### Computed volume per atom, Fermi velocity and density of states near the Fermi level of crystals that contain aluminium

The following table summarizes calculated volume per atom, Fermi velocity and density of states near the Fermi level for 8 crystals that contain aluminium. The calculations employed r2SCAN as implemented in GPAW. Unlike the other columns, the mean atomic mass is determined by the formula alone and not by the calculations.

```
crystal  structure  mean atomic mass (u)  volume per atom (Å³)  mean Fermi velocity (×10⁵ m/s)  DOS within 0.2 eV of the Fermi level (states/eV per atom)
TiAl3         Cmmm                    32                 15.97                           4.958                                                       0.50
Al3Ni         Pmmm                    35                 13.79                           7.809                                                       0.38
NbAlC2      P4/mmm                    36                 10.52                           4.914                                                       0.21
MnAl2       P4/mmm                    36                 16.35                           5.236                                                       0.42
Ca3Al        Fm-3m                    37                 31.32                           4.094                                                       0.69
Al2Ni    CdI2 type                    38                 13.48                           6.588                                                       0.36
Ti2AlCu       Cmmm                    47                 15.08                           3.198                                                       0.92
Al2Pt       P4/mmm                    83                 17.56                           8.549                                                       0.39
```

A higher density of states near the Fermi level is, for the most part, accompanied by a larger volume per atom. A counterexample is given by Ti2AlCu and Al2Pt. With a density of states near the Fermi level of 0.92 states/eV per atom, Ti2AlCu exceeds Al2Pt (0.39 states/eV per atom) in this respect, but its volume per atom, 15.08 Å³, is smaller than the 17.56 Å³ found for Al2Pt.